Using the unnamed code at the PBE level, we calculated the band gap, density and volume per atom of 8 crystals of space group Pnma. The results are tabulated below. With PBE, calculated band gaps tend to fall below the measured values.

```
crystal  band gap (eV)  density (g/cm³)  volume per atom (Å³)
SiO                0.3              3.1                 11.94
TaH                0.0             14.6                 10.33
Cs2ZnH4            3.9              3.6                 22.06
CrO2               0.0              4.4                 10.62
SbC                0.0              7.0                 15.95
Sb                 0.0              6.3                 32.01
HC2Cl5             4.7              1.5                 27.94
CdF2               2.8              6.4                 12.99
```

For Sb, the density is 6.3 g/cm³ and the band gap 0.0 eV. For CdF2, the figures are 6.4 g/cm³ and 2.8 eV, so a similar density comes with a clearly different band gap. Sorting the table by density shows the band gap generally decreasing, with some exceptions. For CdF2 and CrO2 the pattern is reversed: CdF2 has the higher density (6.4 g/cm³ vs 4.4 g/cm³) but the larger band gap (2.8 eV vs 0.0 eV). The mean band gap is 2.9 eV among the 3 crystals that contain hydrogen and 0.6 eV among the rest.